### Table of maximum zone-centre phonon frequency without LO shift and density for crystals that contain copper

For 16 crystals that contain copper, the maximum zone-centre phonon frequency without LO shift and density were calculated at the PET-OMAD-S level using UPET. The results are collected in the following table. The mean atomic mass column is derived from the formula of each crystal, not calculated.

| crystal | structure | mean atomic mass (u) | max. phonon at Γ, no LO shift (cm⁻¹) | density (g/cm³) |
|---|---|---|---|---|
| KCu4S3 | P4/mmm | 48.68 | 288 | 4.8 |
| In3CuTe2S3 | P-62m | 84.38 | 369 | 4.3 |
| Al8Cu3Pt | C222 | 50.13 | 331 | 5.6 |
| LiIn2CuS4 | I-4 | 53.55 | 390 | 4.1 |
| TiCuIrW | P4mm | 121.87 | 278 | 14.2 |
| Cu2IN | C2 | 67.00 | 739 | 5.8 |
| Cu3AuSb4 | P2/m | 109.33 | 223 | 9.1 |
| TaCuTe3 | Amm2 | 125.46 | 192 | 8.7 |
| CuPN2 | I-42d | 30.63 | 959 | 5.4 |
| Cu8SbAs3 | Amm2 | 71.24 | 236 | 8.3 |
| Cu2HgI4 | P-42m | 119.33 | 151 | 6.2 |
| MgCuPdSn | F-43m | 78.25 | 245 | 8.1 |
| K2Cu2TeSe | P4mm | 68.64 | 162 | 4.7 |
| NaCuCl2 | Amm2 | 39.36 | 259 | 3.4 |
| Na2Cu2TeSe | P4mm | 63.27 | 181 | 5.2 |
| ZnGaCu | Pmmm | 66.22 | 262 | 7.1 |

The density and the mean atomic mass tend to rise together: where the density is higher, the mean atomic mass is usually higher too. Compare Al8Cu3Pt and In3CuTe2S3: the density is 5.6 g/cm³ for Al8Cu3Pt and 4.3 g/cm³ for In3CuTe2S3, so Al8Cu3Pt has the higher density. Its mean atomic mass, however, is lower: 50.13 u against 84.38 u. The heavier atoms of In3CuTe2S3 would raise its density, but its volume per atom of 32.881 Å³, compared with 14.868 Å³ for Al8Cu3Pt, lowers it by more. Hence In3CuTe2S3 is the less dense of the two. The tendency fails for CuPN2 and LiIn2CuS4 too. Although the density of CuPN2, 5.4 g/cm³, is higher than that of LiIn2CuS4, 4.1 g/cm³, the mean atomic mass of CuPN2, 30.63 u, is lower than that of LiIn2CuS4, 53.55 u. Why is LiIn2CuS4 less dense than CuPN2 despite its heavier atoms? Its atoms take up more room (21.469 Å³ against 9.449 Å³), and density is mean atomic mass over volume per atom. Of the crystals in the table, 3 contain sulfur. Their mean density is 4.4 g/cm³, against 7.1 g/cm³ for the others. At one end of the density range stands TiCuIrW with 14.2 g/cm³. At the other end stands NaCuCl2 with 3.4 g/cm³.